## Crystals that contain palladium compared by density and volume per atom

For this comparison I took 8 crystals that contain palladium and calculated their density and volume per atom with RPBE, using GPAW 26.7.0. Unlike the other values, the mean atomic mass comes straight from the chemical formula.

| crystal | density (g/cm³) | mean atomic mass (u) | volume per atom (Å³) |
|---|---|---|---|
| CaPd2As2 (I4/mmm) | 6.7 | 80.55 | 20.107 |
| SrPd2As2 (I4/mmm) | 7.1 | 90.06 | 21.140 |
| VPd3 (Cu3Au type) | 10.1 | 92.55 | 15.185 |
| BaPd2As2 (I4/mmm) | 7.3 | 100.00 | 22.631 |
| LaPd2As2 (I4/mmm) | 8.1 | 100.32 | 20.448 |
| Pd3Sn (Cu3Au type) | 10.8 | 109.49 | 16.899 |
| AuPd3 (Cu3Au type) | 13.0 | 129.06 | 16.472 |
| PdIr (WC type) | 16.4 | 149.32 | 15.096 |

The largest volume per atom in the table belongs to BaPd2As2, at 22.631 Å³, and the smallest to PdIr, at 15.096 Å³. I see a general tendency for the volume per atom to be smaller when the density is higher. It is a tendency, not a law. The tendency does not hold for BaPd2As2 compared with CaPd2As2. Although the density of BaPd2As2 is higher (7.3 g/cm³ against 6.7 g/cm³), its volume per atom, 22.631 Å³, is larger than the 20.107 Å³ of CaPd2As2. The higher density of BaPd2As2 compared with CaPd2As2 comes down to atomic mass alone. Its atoms are roomier, but they are also heavier, 100.00 u on average against 80.55 u. Dividing mean atomic mass by volume per atom gives the density, and the heavier atoms tip the balance toward BaPd2As2. Averaging the volume per atom gives 21.081 Å³ for the 4 crystals that contain arsenic and 15.913 Å³ for all the others. The volume per atom increases step by step as one element moves down its group: CaPd2As2 20.107 Å³, SrPd2As2 21.140 Å³, BaPd2As2 22.631 Å³.